This entry collects density and lattice parameter a of 8 crystals with the bcc structure, each obtained with BLYP in VASP.

| crystal | density (g/cm³) | a (Å) |
|---|---|---|
| Ni | 8.47 | 2.844 |
| Rh | 11.14 | 3.131 |
| Mo | 9.68 | 3.205 |
| Pd | 10.71 | 3.207 |
| W | 18.19 | 3.226 |
| Hf | 12.94 | 3.579 |
| Ca | 1.57 | 4.390 |
| Ba | 3.41 | 5.116 |

W has the highest density in the table (18.19 g/cm³), and Ca has the lowest density (1.57 g/cm³). Sorting by density does not bring the lattice parameters a into any clear order.

Volumes from BLYP are usually a little larger than measured ones, which makes the densities slightly too low.